**Calculated minimum optical phonon frequency and maximum zone-centre phonon frequency without LO shift for crystals of space group Pmm2**

Calculations with r2SCAN in the unnamed plane-wave code gave the minimum optical phonon frequency and maximum zone-centre phonon frequency without LO shift of the 9 crystals of space group Pmm2 listed here. The mean atomic mass listed for each crystal followed from its formula and was not computed.

| crystal | mean atomic mass (u) | min. optical phonon at Γ (cm⁻¹) | max. phonon at Γ, no LO shift (cm⁻¹) |
|---|---|---|---|
| Ba2TaBiO6 | 76.06 | -39 | 786 |
| W3MoO12 | 52.47 | -221 | 1046 |
| CdHgTeSe | 129.89 | 20 | 168 |
| PtIrWMo | 166.77 | 106 | 208 |
| In6Sb5P | 110.72 | 34 | 295 |
| Sr2TaBiO6 | 66.12 | -93 | 787 |
| ZnCdTeSe | 96.09 | 48 | 180 |
| Ga4SbAs2P | 72.68 | 63 | 354 |
| Ca2TaBiO6 | 56.61 | -150 | 808 |

PtIrWMo showed the highest minimum optical phonon frequency in the table (106 cm⁻¹), while the lowest minimum optical phonon frequency, -221 cm⁻¹, was found for W3MoO12. The table showed a tendency for crystals of higher mean atomic mass to have a higher minimum optical phonon frequency. Not every crystal followed this tendency. CdHgTeSe, with a mean atomic mass of 129.89 u, had a higher mean atomic mass than Ga4SbAs2P (72.68 u), yet its minimum optical phonon frequency of 20 cm⁻¹ was lower than the 63 cm⁻¹ of Ga4SbAs2P. For the 4 crystals that contain oxygen, the mean minimum optical phonon frequency came to -126 cm⁻¹. The remaining crystals averaged 54 cm⁻¹.

The phonon frequencies in the table were recorded with imaginary values shown as negative ones. Any such value indicated that the structure was unstable in this form.